The following table gives calculated values for 8 films with (010) faces that contain silicon: the density of states near the Fermi level, surface energy, work function and mean nearest-neighbour distance, obtained with PBE in Quantum ESPRESSO 7.5.

| crystal | crystal structure | film | DOS within 0.2 eV of the Fermi level (states/eV per atom) | surface energy (J/m²) | work function (eV) | mean nearest-neighbour distance (Å) |
|---|---|---|---|---|---|---|
| NiSi(010) | Pmmn | 14.7 Å | 0.3 | 1.60 | 4.8 | 2.334 |
| MoSi2C3(010) | Imm2 | 14.5 Å | 0.4 | 1.50 | 5.2 | 1.871 |
| PdPtSi2(010) | Pmc2_1 | 12.2 Å | 0.4 | 1.88 | 4.8 | 2.417 |
| NiPtSiGe(010) | P2_1/m | 5.4 Å | 0.6 | 1.36 | 4.7 | 2.326 |
| PtSi(010) | Pnma | 3.6 Å | 0.6 | 1.08 | 5.1 | 2.441 |
| W3SiGe5(010) | Fmm2 | 7.1 Å | 0.7 | 1.56 | 4.4 | 2.569 |
| HfCo2WSi2(010) | Pmc2_1 | 14.1 Å | 0.7 | 2.74 | 3.8 | 2.396 |
| TiSiGe(010) | Imm2 | 5.2 Å | 0.8 | 1.57 | 4.2 | 2.652 |

There is a general trend in the table. When the density of states near the Fermi level is higher, the mean nearest-neighbour distance is in most cases larger as well. Not every pair follows the tendency. NiPtSiGe(010) has the higher density of states near the Fermi level (0.6 states/eV per atom, compared with 0.4 states/eV per atom for PdPtSi2(010)), yet its mean nearest-neighbour distance is smaller (2.326 Å, compared with 2.417 Å). No crystal in the table has a mean nearest-neighbour distance above that of TiSiGe(010), which is 2.652 Å, and none has one below that of MoSi2C3(010), which is 1.871 Å.